For 13 crystals that contain sulfur we calculated the formation energy and minimum direct gap with PBE+D3(BJ), using GPAW 26.7.0. The results are collected in the table below. The mean atomic mass is listed for reference only. It is taken from the formula and was not calculated. The calculations cover structures regardless of whether they can be made. Some of these crystals exist only on paper.

```
crystal,formation energy (eV/atom),mean atomic mass (u),minimum direct gap (eV)
BiSbTe2S (Cm),-0.2274,123.60,0.3
ZrHf2Se4S2 (Cm),-1.4577,92.02,0.6
Hf2SeS3 (P-3m1),-1.6094,88.69,1.3
CuBiS2 (Pnma),-0.3720,84.16,0.7
ZrHf3SeS7 (Cm),-1.6539,77.51,0.7
Hf4TiS10 (C2/m),-1.6366,72.16,0.5
TiSn3Se3S5 (P3m1),-0.6578,66.77,0.3
SnS2 (I4/m),-0.4415,60.94,0.2
Al4Te2SeS (Pm),-0.5079,59.27,1.0
ZrHfTiS6 (R3),-1.5905,56.66,0.9
TiSn3S8 (P-3m1),-0.7481,55.04,0.6
Zn5CdS6 (Amm2),-0.5400,52.64,1.3
SiS2 (I-42d),-0.7394,30.74,3.0
```

Comparing the formation energy column with the minimum direct gap column, we find no clear pattern between the two.